For 9 crystals of three elements, the elastic constant C33 and elastic constant C44 given here were obtained from PET-OMat-S+D3(BJ) calculations carried out with UPET 0.3.1.

| crystal | structure | C33 (GPa) | C44 (GPa) |
|---|---|---|---|
| Si3C3N8 | R3 | 233.3 | 126.5 |
| Al6GaAs7 | I-4m2 | 107.4 | 52.0 |
| AlInS3 | R3c | 116.5 | 28.8 |
| Ga2InAs3 | P6_3mc | 132.4 | 25.6 |
| Cd2SeS | P-4m2 | 64.8 | 21.9 |
| ZnCdSe2 | P3m1 | 101.2 | 16.1 |
| Hg7Se2S5 | R3m | 85.1 | 13.2 |
| CdHgI4 | P-4m2 | 15.0 | 7.4 |
| HgPbI4 | P3m1 | 20.2 | 2.5 |

The elastic constant C33 and the elastic constant C44 tend to rise together: where the elastic constant C33 is higher, the elastic constant C44 is mostly higher too. The tendency does not hold for every pair. Ga2InAs3 has the higher elastic constant C33 (132.4 GPa against 107.4 GPa for Al6GaAs7), yet its elastic constant C44 of 25.6 GPa is lower than that of Al6GaAs7, at 52.0 GPa. Among the entries, Si3C3N8 has the highest elastic constant C44 at 126.5 GPa, while HgPbI4 has the lowest, at 2.5 GPa.